Mean nearest-neighbour distance, shear modulus, elastic constant C12 and elastic constant C13 for a set of crystals that contain germanium

We calculated the mean nearest-neighbour distance, shear modulus, elastic constant C12 and elastic constant C13 of 11 crystals that contain germanium with PET-OMat-S. The calculations used UPET 0.3.1. The table gives the results.

| crystal | structure | mean nearest-neighbour distance (Å) | shear modulus (GPa) | C12 (GPa) | C13 (GPa) |
|---|---|---|---|---|---|
| VGeSnC | P-4m2 | 2.229 | 18 | 43.2 | 82 |
| GeTe | R3m | 2.840 | 19 | 20.0 | 19 |
| NaZnGe | P4/nmm | 2.782 | 20 | 9.2 | 25 |
| Ge5Te3Se2 | R-3m | 2.921 | 30 | 21.6 | 34 |
| Ge2SeS | R-3m | 2.764 | 34 | 28.9 | 43 |
| Ba2Zr2Ge3O12 | R-3 | 1.995 | 43 | 126.9 | 58 |
| LiYGe | P6_3mc | 2.718 | 53 | 26.2 | 32 |
| Co2NiPtSi2Ge2 | P4mm | 2.389 | 56 | 166.0 | 126 |
| Si2Ge | P3m1 | 2.392 | 56 | 38.8 | 30 |
| VFeGe | P-62m | 2.438 | 78 | 98.9 | 127 |
| VW2Si3Ge3 | I4mm | 2.611 | 134 | 131.4 | 87 |

The mean nearest-neighbour distance is largest for Ge5Te3Se2, at 2.921 Å, and smallest for Ba2Zr2Ge3O12, at 1.995 Å. Mean nearest-neighbour distance and elastic constant C12 mostly run in opposite directions. A larger mean nearest-neighbour distance usually comes with a lower elastic constant C12. Compare VW2Si3Ge3 with VGeSnC. The mean nearest-neighbour distance of VW2Si3Ge3 is larger, at 2.611 Å against 2.229 Å. But its elastic constant C12 is higher, at 131.4 GPa against 43.2 GPa. The mean nearest-neighbour distance of Co2NiPtSi2Ge2 (2.389 Å) is close to that of Si2Ge (2.392 Å). The elastic constant C12, however, is 166.0 GPa for Co2NiPtSi2Ge2 and 38.8 GPa for Si2Ge.